Band gaps across crystals of three elements

Let's look at 8 crystals of three elements. We use VASP with MS2 to calculate their band gaps, and the table sums them up. The structures we start from come out of an earlier relaxation with PBEsol, not with the method used here. We don't compute the mean atomic mass. It follows directly from the chemical formula.

| crystal | mean atomic mass (u) | band gap (eV) |
|---|---|---|
| TiSiO4 (P2) | 23.3 | 4.4 |
| Si3GeC2 (Cc) | 30.2 | 0.4 |
| FeNiB2 (Imma) | 34.0 | 0.0 |
| BaSiN2 (Cmce) | 48.4 | 3.2 |
| Ca3SbN (Pm-3m) | 51.2 | 0.5 |
| Hf2TiN3 (R32) | 74.5 | 0.0 |
| Ta3CN2 (Ima2) | 97.1 | 0.0 |
| Hg4SnSe5 (I4/mmm) | 131.6 | 0.0 |

Averaging the band gap over the 3 crystals that contain silicon gives 2.7 eV. Over the remaining crystals it gives 0.1 eV. When the mean atomic mass goes up, the band gap mostly goes down. Take BaSiN2 and Si3GeC2. The mean atomic mass of BaSiN2 is higher, 48.4 u against 30.2 u, but its band gap, 3.2 eV, is larger than that of Si3GeC2, 0.4 eV.